The following values are calculated, not measured: mean nearest-neighbour distance and formation energy for 13 crystals that contain selenium, obtained with r2SCAN+D3(BJ) in VASP 6.6.1.

```
crystal             mean nearest-neighbour distance (Å)  formation energy (eV/atom)
WMo3Se2S6 (Cm)                                    2.421                      -0.957
ZnSe (P4/nmm)                                     2.502                      -0.633
NbW3Se6S2 (P3m1)                                  2.506                      -0.773
NbWMo2Se8 (Pmm2)                                  2.537                      -0.768
Nb2W2Se7S (P3m1)                                  2.542                      -0.817
TiMoSe4 (P-6m2)                                   2.542                      -0.944
GaInSe3 (P6_3/mmc)                                2.582                      -0.513
GeSn2Se6 (P-31m)                                  2.607                      -0.339
As4Se3 (R-3m)                                     2.610                      -0.061
Ti4Te3Se5 (Pm)                                    2.616                      -0.991
Zr2TeSeS2 (Pm)                                    2.634                      -1.576
MgSe2 (CdI2 type)                                 2.661                      -0.517
ZrHf2Te3Se2S (Cm)                                 2.678                      -1.327
```

The mean nearest-neighbour distance ranges from 2.421 Å for WMo3Se2S6 to 2.678 Å for ZrHf2Te3Se2S. Comparing the formation energy with the mean nearest-neighbour distance across the table, no consistent relation emerges.